## Table of shear modulus and elastic constant C11 for crystals of space group P6/mmm

This entry records shear modulus and elastic constant C11 of 15 crystals of space group P6/mmm. The values were calculated with PET-OMAD-S, using UPET.

| crystal | shear modulus (GPa) | C11 (GPa) |
|---|---|---|
| Hf3TiB8 | 213.2 | 557 |
| ScNbB4 | 203.3 | 531 |
| NbMoB4 | 176.1 | 530 |
| MgSc3B8 | 168.7 | 459 |
| WMoO6 | 106.4 | 357 |
| AlB2 | 104.8 | 564 |
| YRu3B2 | 97.4 | 345 |
| NaMo3O9 | 92.7 | 327 |
| YCu5 | 45.9 | 170 |
| BaLaAl2Si2 | 30.6 | 98 |
| KYAg10 | 30.3 | 115 |
| LuH2Cl | 25.6 | 133 |
| BaLaAl4 | 25.0 | 106 |
| InAg | 22.2 | 107 |
| NaHg2 | 11.9 | 60 |

On the whole, a higher elastic constant C11 went with a higher shear modulus in this table. Against this tendency, AlB2 had a higher elastic constant C11 than NbMoB4 (564 GPa and 530 GPa) but a lower shear modulus (104.8 GPa and 176.1 GPa). A similar elastic constant C11 (557 GPa for Hf3TiB8, 564 GPa for AlB2) did not mean a similar shear modulus, which came out as 213.2 GPa and 104.8 GPa.